For 13 crystals with the rock-salt structure, the table gives density of states near the Fermi level and Fermi velocity as calculated with PW91 in FLEUR. All structures come from an earlier relaxation with PBEsol, a different method. Mean atomic masses are taken from the formula and are not results of the calculations.

```
crystal  mean atomic mass (u)  DOS within 0.2 eV of the Fermi level (states/eV per atom)  mean Fermi velocity (×10⁵ m/s)
HfN                      96.2                                                       0.30                          10.989
ZrN                      52.6                                                       0.33                          10.301
InTe                    121.2                                                       0.46                          10.086
GaAs                     72.3                                                       0.55                           9.555
NbN                      53.5                                                       0.44                           8.895
HgTe                    164.1                                                       0.57                           8.474
NbC                      52.5                                                       0.36                           8.138
InC                      63.4                                                       0.52                           7.717
TiN                      30.9                                                       0.41                           7.215
ZnTe                     96.5                                                       0.49                           6.585
VC                       31.5                                                       0.56                           4.721
CoSi                     43.5                                                       0.71                           4.511
SmBi                    179.7                                                       5.86                           0.785
```

As a rule, a higher Fermi velocity goes with a lower density of states near the Fermi level in this table. Against the trend, the density of states near the Fermi level of GaAs (0.55 states/eV per atom) is higher than that of TiN (0.41 states/eV per atom), even though the Fermi velocity of GaAs is higher, 9.555 ×10⁵ m/s against 7.215 ×10⁵ m/s.

On average, the Fermi velocity is 9.350 ×10⁵ m/s for the 4 crystals that contain nitrogen and 6.730 ×10⁵ m/s for the others. At the top of the range, HfN reaches a Fermi velocity of 10.989 ×10⁵ m/s. At the bottom stands SmBi with 0.785 ×10⁵ m/s. In the series TiN 7.215 ×10⁵ m/s, ZrN 10.301 ×10⁵ m/s, HfN 10.989 ×10⁵ m/s, one element is replaced by the next one down its group each time, and the Fermi velocity increases at each step.